## Point defects in crystals that contain gallium and their calculated maximum shift of a host atom, defect formation energy and outward shift of the neighbours

The table below lists 10 point defects in crystals that contain gallium with their maximum shift of a host atom, defect formation energy and outward shift of the neighbours. All of these values come from PET-OMat-S calculations run in UPET.

| crystal | crystal structure | defect | max. shift of a host atom (Å) | defect formation energy (eV) | mean outward shift of neighbours (Å) |
|---|---|---|---|---|---|
| GaInSbAs | Pmm2 | As-on-Sb antisite, cell of 32 atoms | 0.14 | -0.3 | -0.13 |
| AlGaInP3 | P3m1 | P vacancy (next to 1 Al and 3 Ga), cell of 23 atoms | 0.27 | 3.2 | -0.10 |
| AlGaIn2Sb4 | Pmm2 | Sb vacancy (next to 2 Al and 2 In), cell of 31 atoms | 0.69 | 2.4 | -0.09 |
| GaAlN2 | P-4m2 | N vacancy (next to 2 Al and 2 Ga), cell of 31 atoms | 0.07 | 3.5 | -0.03 |
| AlGa4InN6 | P3m1 | N vacancy (site 4 of 6), cell of 35 atoms | 0.03 | 2.8 | -0.02 |
| Al2GaBN4 | Fmm2 | Ga-on-Al antisite (site 1 of 2), cell of 32 atoms | 0.06 | 1.8 | 0.05 |
| AlGa4InP6 | Cm | Ga-on-P antisite (site 2 of 6), cell of 24 atoms | 0.16 | 2.6 | 0.09 |
| Al2Ga3InN6 | P3m1 | In-on-Ga antisite (site 1 of 3), cell of 36 atoms | 0.16 | 1.4 | 0.16 |
| AlGaIn4N6 | Cm | In vacancy (site 1 of 4), cell of 35 atoms | 0.30 | 5.7 | 0.20 |
| GaIn4P5 | R3m | In-on-P antisite (site 1 of 5), cell of 30 atoms | 0.26 | 2.6 | 0.20 |

In this table there is no clear connection between the defect formation energy and the outward shift of the neighbours. Of all the crystals here, the In vacancy in AlGaIn4N6 has the highest defect formation energy, at 5.7 eV, and the As-on-Sb antisite in GaInSbAs has the lowest, at -0.3 eV.

All defects here are neutral. Their energies assume that atoms are exchanged with the pure elements.